Calculated density of states near the Fermi level and mean nearest-neighbour distance for films that contain molybdenum

This brief covers 10 films that contain molybdenum. For each, it gives density of states near the Fermi level and mean nearest-neighbour distance. The values come from PBE calculations run in VASP 6.6.1.

| crystal | crystal structure | film | DOS within 0.2 eV of the Fermi level (states/eV per atom) | mean nearest-neighbour distance (Å) |
|---|---|---|---|---|
| ZrTaMo(010) | Cmmm | 6.9 Å | 1.518 | 2.71 |
| CoNiMo2(110) | Pmmm | 4.3 Å | 1.315 | 2.48 |
| VPt4Mo(100) | C2/m | 8.4 Å | 1.171 | 2.70 |
| TaMo(100) | Cmmm | 8.1 Å | 1.158 | 2.68 |
| TaW2Mo2(010) | Fmm2 | 4.5 Å | 1.101 | 2.60 |
| Nb2W4Mo3(001) | – | 14 Å, Nb at the surface | 0.912 | 2.73 |
| NiMoSi(110) | half-Heusler | 5.9 Å | 0.815 | 2.38 |
| VMoAs2(10-10) | P-3m1 | 11.4 Å | 0.787 | 2.47 |
| TaMoN2(11-20) | P6_3/mmc | 7.3 Å | 0.639 | 2.11 |
| IrMoO5(010) | Amm2 | 3.9 Å | 0.251 | 1.87 |

The mean nearest-neighbour distance spans from 1.87 Å for IrMoO5(010) to 2.73 Å for Nb2W4Mo3(001). Sorting by density of states near the Fermi level roughly sorts by mean nearest-neighbour distance too. The crystals with a higher density of states near the Fermi level mostly show a larger mean nearest-neighbour distance. CoNiMo2(110) and Nb2W4Mo3(001) form an exception. CoNiMo2(110) has a higher density of states near the Fermi level (1.315 states/eV per atom against 0.912 states/eV per atom). Its mean nearest-neighbour distance is smaller all the same (2.48 Å against 2.73 Å).